The table lists the bulk modulus, formation energy and mean nearest-neighbour distance of 13 crystals that contain platinum, calculated with LDA in SIESTA 5.4.2.

\begin{tabular}{lrrr}
\hline
crystal & bulk modulus (GPa) & formation energy (eV/atom) & mean nearest-neighbour distance (Å) \\
\hline
AlPtMo6 (Pm-3) & 278.5 & -0.20 & 2.505 \\
PtSn2S6 (P-3m1) & 50.4 & -0.53 & 2.519 \\
PtSeS (P3m1) & 81.7 & -0.46 & 2.448 \\
PtW3 (Cu3Au type) & 347.5 & -0.04 & 2.777 \\
AuPt7 (Fm-3m) & 298.2 & 0.04 & 2.761 \\
Pt2Bi2Te5 (P-3m1) & 70.2 & -0.16 & 2.856 \\
PtTe2 (CdI2 type) & 72.7 & -0.32 & 2.704 \\
Ni3Pt (Cu3Au type) & 266.7 & -0.04 & 2.518 \\
Pt2NCl (P-4m2) & 164.2 & -0.01 & 2.111 \\
CoPtGe2 (P2\_1) & 150.9 & -0.17 & 2.389 \\
LiAgPtSn (F-43m) & 126.1 & -0.44 & 2.751 \\
PtSeS (P2\_1/m) & 75.2 & -0.46 & 2.423 \\
LiCdPtSn (F-43m) & 111.8 & -0.50 & 2.796 \\
\hline
\end{tabular}

The formation energy is highest for AuPt7, at 0.04 eV/atom, and lowest for PtSn2S6, at -0.53 eV/atom. Broadly, bulk modulus and formation energy rise together, so a higher bulk modulus usually means a higher formation energy. Compare LiAgPtSn and Pt2Bi2Te5: the bulk modulus is 126.1 GPa against 70.2 GPa, so higher for LiAgPtSn, but the formation energy of LiAgPtSn, -0.44 eV/atom, is lower than the -0.16 eV/atom of Pt2Bi2Te5. LiCdPtSn is another exception: its bulk modulus is higher than that of PtTe2 (111.8 GPa against 72.7 GPa), yet its formation energy of -0.50 eV/atom is lower than the -0.32 eV/atom of PtTe2. Mean formation energy: -0.49 eV/atom for the 3 crystals that contain tin, -0.18 eV/atom for the rest.